For 11 crystals of space group P4mm, the lattice parameter a and density were calculated with rVV10 in the unnamed code and are given below. The column for mean atomic mass is derived from the formula alone.

| crystal | mean atomic mass (u) | a (Å) | density (g/cm³) |
|---|---|---|---|
| CdSnSe2 | 97 | 5.32 | 5.66 |
| MgCd3Sn2Se6 | 89 | 5.30 | 5.19 |
| GePbSe2 | 109 | 5.17 | 6.59 |
| MgGeSe2 | 64 | 5.09 | 4.03 |
| CdPbO2 | 88 | 4.29 | 7.87 |
| SnPbO3 | 75 | 4.14 | 8.64 |
| ZnPbO2 | 76 | 4.05 | 7.62 |
| Cd3Sn5O8 | 66 | 4.02 | 5.42 |
| ZnSnO2 | 54 | 3.92 | 5.16 |
| ZnGeO2 | 43 | 3.84 | 4.65 |
| Ni11Ge2Te4 | 77 | 3.76 | 7.96 |

A higher mean atomic mass mostly goes with a larger lattice parameter a. Ni11Ge2Te4 and MgGeSe2 do not follow this: Ni11Ge2Te4 has the higher mean atomic mass (77 u against 64 u), but its lattice parameter a is smaller (3.76 Å against 5.09 Å). In the series ZnGeO2 3.84 Å, ZnSnO2 3.92 Å, ZnPbO2 4.05 Å, one element moves down its group, and the lattice parameter a rises at each step. Of all entries, the lattice parameter a is largest for CdSnSe2, at 5.32 Å, and smallest for Ni11Ge2Te4, at 3.76 Å. The mean lattice parameter a is 5.22 Å for the 4 crystals that contain selenium and 4.00 Å for all others.